The table lists the Poisson's ratio, volume per atom, longitudinal speed of sound and bulk modulus of 12 crystals of the Cu3Au type, calculated with PET-MAD-S 1.6 in UPET 0.3.1.

<table>
<tr><th>crystal</th><th>Poisson's ratio</th><th>volume per atom (Å³)</th><th>longitudinal speed of sound (km/s)</th><th>bulk modulus (GPa)</th></tr>
<tr><td>BaIn3</td><td>0.24</td><td>31.1</td><td>2.970</td><td>31.07</td></tr>
<tr><td>Mg3Sn</td><td>0.24</td><td>22.1</td><td>4.810</td><td>45.08</td></tr>
<tr><td>MgCd3</td><td>0.38</td><td>21.1</td><td>3.070</td><td>50.15</td></tr>
<tr><td>AgSn3</td><td>0.43</td><td>24.4</td><td>2.850</td><td>53.10</td></tr>
<tr><td>CuAg3</td><td>0.30</td><td>16.0</td><td>3.948</td><td>96.43</td></tr>
<tr><td>ZrZn3</td><td>0.27</td><td>16.4</td><td>4.934</td><td>103.45</td></tr>
<tr><td>Cu3Ag</td><td>0.34</td><td>13.0</td><td>4.366</td><td>121.84</td></tr>
<tr><td>Cu3Au</td><td>0.33</td><td>13.1</td><td>4.005</td><td>131.38</td></tr>
<tr><td>Pd3Sn</td><td>0.32</td><td>16.1</td><td>4.265</td><td>134.18</td></tr>
<tr><td>InPt3</td><td>0.34</td><td>16.2</td><td>3.832</td><td>178.48</td></tr>
<tr><td>AgPt3</td><td>0.39</td><td>15.7</td><td>3.752</td><td>196.69</td></tr>
<tr><td>AuPt3</td><td>0.40</td><td>15.8</td><td>3.517</td><td>197.10</td></tr>
</table>

Of the crystals in the table, AuPt3 has the highest bulk modulus, 197.10 GPa, and BaIn3 the lowest bulk modulus, 31.07 GPa. A higher bulk modulus is, for the most part, accompanied by a smaller volume per atom.

Compare InPt3 and Cu3Ag: the first has the higher bulk modulus, 178.48 GPa against 121.84 GPa, but its volume per atom is larger, 16.2 Å³ against 13.0 Å³. The 3 crystals that contain platinum have a mean bulk modulus of 190.76 GPa, the others one of 85.19 GPa.